## Gap between filled and empty levels, outward shift of the neighbours, defect formation energy and maximum shift of a host atom of point defects in crystals that contain aluminium

The table below lists the gap between filled and empty levels, outward shift of the neighbours, defect formation energy and maximum shift of a host atom of 10 point defects in crystals that contain aluminium, calculated with r2SCAN in VASP.

```
crystal      crystal structure                                                defect  gap between filled and empty levels (eV)  mean outward shift of neighbours (Å)  defect formation energy (eV)  max. shift of a host atom (Å)
Al2GaInN4                   Pm                   In-on-Ga antisite, cell of 32 atoms                                       2.0                                  0.15                           1.7                            0.2
Al2GaSb2As                Imm2                   Sb-on-As antisite, cell of 30 atoms                                       0.9                                  0.15                           0.6                            0.2
Al2InSb3                 I-4m2                   In-on-Al antisite, cell of 30 atoms                                       1.2                                  0.13                           0.0                            0.1
AlGa2In2As5                 Cm     Al-on-Ga antisite (site 2 of 2), cell of 30 atoms                                       0.9                                  0.00                          -0.4                            0.0
Al2Ru                   I4/mmm                          Al vacancy, cell of 26 atoms                                       0.0                                 -0.02                           2.9                            0.2
AlGaIn2As4                 R3m  As vacancy (next to 3 Al and 1 Ga), cell of 31 atoms                                       0.0                                 -0.09                           4.1                            0.7
Al7GaSb4As4                 Cm     As-on-Sb antisite (site 2 of 4), cell of 32 atoms                                       1.0                                 -0.13                          -0.7                            0.1
Al5InSb6                    Pm            Sb vacancy (site 5 of 6), cell of 23 atoms                                       0.0                                 -0.17                           3.9                            0.7
AlGa5Sb6                  P3m1            Ga vacancy (site 1 of 5), cell of 35 atoms                                       0.0                                 -0.26                           2.4                            0.3
Al2In2P3N                 P3m1      N-on-P antisite (next to 4 Al), cell of 32 atoms                                       0.0                                 -0.32                           0.2                            0.4
```

Where the gap between filled and empty levels is larger, the outward shift of the neighbours is mostly larger as well. For the As-on-Sb antisite in Al7GaSb4As4 (gap between filled and empty levels 1.0 eV, outward shift of the neighbours -0.13 Å) and the Al vacancy in Al2Ru (gap between filled and empty levels 0.0 eV, outward shift of the neighbours -0.02 Å), the tendency fails: the larger gap between filled and empty levels belongs to the As-on-Sb antisite in Al7GaSb4As4, yet its outward shift of the neighbours is smaller. Each defect is taken as neutral, and its energy is computed for atoms exchanged with the pure elements.